This table gives 18 crystals of space group Imm2 with their longitudinal speed of sound and shear modulus, calculated in UPET 0.3.1 with PET-OMat-S.

```
crystal	longitudinal speed of sound (km/s)	shear modulus (GPa)
Al3PN2	9.23	83
HfTi2Nb2C2N3	7.61	149
Al2GaP2N	7.39	57
TiVP2	7.38	82
Ta5NbC2N4	6.40	170
Hf2MoCN2	6.08	139
ZrHf3N4	5.99	144
As3N5	5.73	67
AlGa2In2P5	5.54	39
AlGa2As2N	5.54	50
AlCo2Cu2	5.51	59
Ga2InP3	5.39	40
Al2CuAg	4.80	33
Ga3SbAsP	4.61	35
AlCuPt	4.56	56
GaIn4SbAs4	3.92	26
GaIn2Sb2As	3.68	23
CrFeTe2	3.34	29
```

Crystals with a higher longitudinal speed of sound mostly have a higher shear modulus, with some exceptions. Al3PN2 and Ta5NbC2N4 go against this: Al3PN2 has the higher longitudinal speed of sound (9.23 km/s against 6.40 km/s) but the lower shear modulus (83 GPa against 170 GPa). The same holds for Al2GaP2N and ZrHf3N4, with 7.39 km/s and 5.99 km/s for longitudinal speed of sound, and 57 GPa and 144 GPa for shear modulus. So Al2GaP2N combines the higher longitudinal speed of sound with the lower shear modulus. Longitudinal speed of sound averages 4.07 km/s over the 3 crystals that contain antimony and 6.03 km/s over the remaining ones.